The table lists the band gaps of 8 crystals that contain zirconium, calculated with LDA in CP2K 2026.2. Structural relaxation had been done separately, with PBE. The mean atomic mass was derived from the formula rather than computed.

```
crystal,mean atomic mass (u),band gap (eV)
ZrTiO4 (I-4m2),33.8,2.060
ZrTi3O8 (P-4m2),30.2,1.912
Zr2TiO6 (Immm),36.3,1.637
ZrTiMn2O6 (R3),34.5,1.218
Zr2MnCoSe2 (R3m),75.7,0.000
Zr2CN (R-3m),52.1,0.000
Zr2Ag (Cmmm),96.8,0.000
Zr2Zn (I4/mmm),82.6,0.000
```

As a tendency, crystals with a larger band gap showed a lower mean atomic mass. ZrTiO4 and ZrTi3O8 went against this. ZrTiO4 had the larger band gap, 2.060 eV against 1.912 eV, but its mean atomic mass, 33.8 u, was higher than the 30.2 u of ZrTi3O8. The mean band gap was 1.707 eV for the 4 crystals that contain oxygen, against 0.000 eV for the rest.